### Formation energy, mean nearest-neighbour distance, density and density of states near the Fermi level of crystals of space group Cmmm, calculated values

Here are the formation energy, mean nearest-neighbour distance, density and density of states near the Fermi level of 15 crystals of space group Cmmm. None of these values is taken from experiment: each comes from my own PBEsol calculation in VASP.

```json
[
  {"crystal": "ZrSnSe4", "formation energy (eV/atom)": -0.6724, "mean nearest-neighbour distance (Å)": 2.64, "density (g/cm³)": 5.5, "DOS within 0.2 eV of the Fermi level (states/eV per atom)": 0.2},
  {"crystal": "InWO4", "formation energy (eV/atom)": -1.8727, "mean nearest-neighbour distance (Å)": 1.98, "density (g/cm³)": 8.3, "DOS within 0.2 eV of the Fermi level (states/eV per atom)": 0.2},
  {"crystal": "CaMgHfGe2", "formation energy (eV/atom)": -0.5341, "mean nearest-neighbour distance (Å)": 2.71, "density (g/cm³)": 6.4, "DOS within 0.2 eV of the Fermi level (states/eV per atom)": 0.3},
  {"crystal": "GaIn3S4", "formation energy (eV/atom)": -0.4459, "mean nearest-neighbour distance (Å)": 2.73, "density (g/cm³)": 5.3, "DOS within 0.2 eV of the Fermi level (states/eV per atom)": 0.3},
  {"crystal": "TiWSi4", "formation energy (eV/atom)": -0.4983, "mean nearest-neighbour distance (Å)": 2.61, "density (g/cm³)": 7.0, "DOS within 0.2 eV of the Fermi level (states/eV per atom)": 0.4},
  {"crystal": "Al4CoIr", "formation energy (eV/atom)": -0.5350, "mean nearest-neighbour distance (Å)": 2.48, "density (g/cm³)": 6.3, "DOS within 0.2 eV of the Fermi level (states/eV per atom)": 0.4},
  {"crystal": "BaMn3O4", "formation energy (eV/atom)": -1.6660, "mean nearest-neighbour distance (Å)": 2.03, "density (g/cm³)": 5.2, "DOS within 0.2 eV of the Fermi level (states/eV per atom)": 0.4},
  {"crystal": "In3Ni2Cu", "formation energy (eV/atom)": -0.1702, "mean nearest-neighbour distance (Å)": 2.60, "density (g/cm³)": 8.5, "DOS within 0.2 eV of the Fermi level (states/eV per atom)": 0.4},
  {"crystal": "TaSO", "formation energy (eV/atom)": -1.7498, "mean nearest-neighbour distance (Å)": 2.17, "density (g/cm³)": 8.4, "DOS within 0.2 eV of the Fermi level (states/eV per atom)": 0.5},
  {"crystal": "MnWMoB2", "formation energy (eV/atom)": -0.4886, "mean nearest-neighbour distance (Å)": 2.13, "density (g/cm³)": 11.4, "DOS within 0.2 eV of the Fermi level (states/eV per atom)": 0.5},
  {"crystal": "HfTiC", "formation energy (eV/atom)": -0.6885, "mean nearest-neighbour distance (Å)": 2.16, "density (g/cm³)": 9.2, "DOS within 0.2 eV of the Fermi level (states/eV per atom)": 0.6},
  {"crystal": "Hf2Mo2CN", "formation energy (eV/atom)": -0.7418, "mean nearest-neighbour distance (Å)": 2.13, "density (g/cm³)": 11.6, "DOS within 0.2 eV of the Fermi level (states/eV per atom)": 0.6},
  {"crystal": "ZrHfCo4Ge4", "formation energy (eV/atom)": -0.5305, "mean nearest-neighbour distance (Å)": 2.41, "density (g/cm³)": 9.4, "DOS within 0.2 eV of the Fermi level (states/eV per atom)": 0.6},
  {"crystal": "Fe5Ni", "formation energy (eV/atom)": 0.0160, "mean nearest-neighbour distance (Å)": 2.41, "density (g/cm³)": 8.6, "DOS within 0.2 eV of the Fermi level (states/eV per atom)": 1.0},
  {"crystal": "Ni3Ag", "formation energy (eV/atom)": 0.2346, "mean nearest-neighbour distance (Å)": 2.56, "density (g/cm³)": 9.8, "DOS within 0.2 eV of the Fermi level (states/eV per atom)": 1.5}
]
```

I find the highest density for Hf2Mo2CN (11.6 g/cm³) and the lowest for BaMn3O4 (5.2 g/cm³). Crystals with a higher density mostly have a higher density of states near the Fermi level as well. The tendency does not hold for InWO4 and BaMn3O4: although the density of InWO4 (8.3 g/cm³) is higher than that of BaMn3O4 (5.2 g/cm³), the density of states near the Fermi level of InWO4 (0.2 states/eV per atom) is lower than that of BaMn3O4 (0.4 states/eV per atom). Nearly the same density does not mean the same density of states near the Fermi level here: In3Ni2Cu has 8.5 g/cm³ and 0.4 states/eV per atom, Fe5Ni has 8.6 g/cm³ and 1.0 states/eV per atom.